For 9 crystals of space group Cm, we calculated the Poisson's ratio and estimated Vickers hardness with PET-MAD-S 1.6, using UPET 0.3.1, and the results are collected in the table below. The mean atomic mass is included for reference and is obtained from the formula alone, not from the calculations.

| crystal | Poisson's ratio | mean atomic mass (u) | estimated Vickers hardness (GPa) |
|---|---|---|---|
| In3SbAsN | 0.3183 | 93 | 3.90 |
| In4SbAsP2 | 0.3040 | 90 | 3.79 |
| Ga4SbAsP2 | 0.2410 | 67 | 6.13 |
| AlInBAs3 | 0.2463 | 63 | 7.02 |
| AlGaIn2P4 | 0.2703 | 56 | 5.84 |
| Al4SbAs2P | 0.2575 | 51 | 5.65 |
| SiGe | 0.2451 | 50 | 7.20 |
| Al4SbAsP2 | 0.2601 | 46 | 5.75 |
| Al3Ga2AsP4 | 0.2459 | 42 | 7.04 |

There is a broad tendency for the Poisson's ratio to be lower in crystals whose estimated Vickers hardness is higher. The trend does not hold for AlGaIn2P4 and Al4SbAs2P. Although the estimated Vickers hardness of AlGaIn2P4, 5.84 GPa, is higher than that of Al4SbAs2P, 5.65 GPa, its Poisson's ratio is higher, at 0.2703 against 0.2575. The 5 crystals that contain antimony have a mean estimated Vickers hardness of 5.04 GPa, while the others average 6.78 GPa.